This table summarizes formation energy, volume per atom, minimum optical phonon frequency and maximum zone-centre phonon frequency without LO shift of 12 crystals that contain arsenic, as computed at the rVV10 level with the unnamed plane-wave code.

```
crystal	structure	formation energy (eV/atom)	volume per atom (Å³)	min. optical phonon at Γ (cm⁻¹)	max. phonon at Γ, no LO shift (cm⁻¹)
Bi5AsTe3Se3	P3m1	-0.26	32.274	17	171.4
SbAsTe3	C2/m	-0.04	32.042	-49	168.7
Sb3As	Cm	0.05	31.171	34	185.3
Sn2AsBr	Amm2	-0.29	29.326	-66	181.6
SnAsBr	P3m1	-0.32	29.301	22	195.7
GaAsP2Se6	R3	-0.09	26.175	33	423.8
MoAsBr	P-6m2	-0.03	20.974	22	214.4
Al2B2AsN3	P-6m2	1.25	16.397	-448	891.9
GaB3As2N2	Pmm2	0.14	14.694	-257	1378.3
Al2B2AsN3	Pmm2	-0.45	14.353	30	1104.7
SnAs2H22C16Br6F2	P-1	-0.30	13.526	27	3126.8
B6AsN5	R32	-0.69	10.879	-200	1419.1
```

Among all entries, Bi5AsTe3Se3 has the largest volume per atom at 32.274 Å³, while B6AsN5 has the smallest at 10.879 Å³. Crystals with a higher maximum zone-centre phonon frequency without LO shift tend to have a smaller volume per atom. This does not hold for Bi5AsTe3Se3 and SbAsTe3: Bi5AsTe3Se3 has the higher maximum zone-centre phonon frequency without LO shift (171.4 cm⁻¹ against 168.7 cm⁻¹), but its volume per atom is larger (32.274 Å³ against 32.042 Å³). Crystals that contain boron (4 in total) have a mean volume per atom of 14.081 Å³, against 26.849 Å³ for the others. Where the table lists a negative phonon frequency, the frequency is imaginary. This result implies that the crystal is not stable in the structure considered. These results do not establish that every crystal listed can be made, and some are known only from calculations.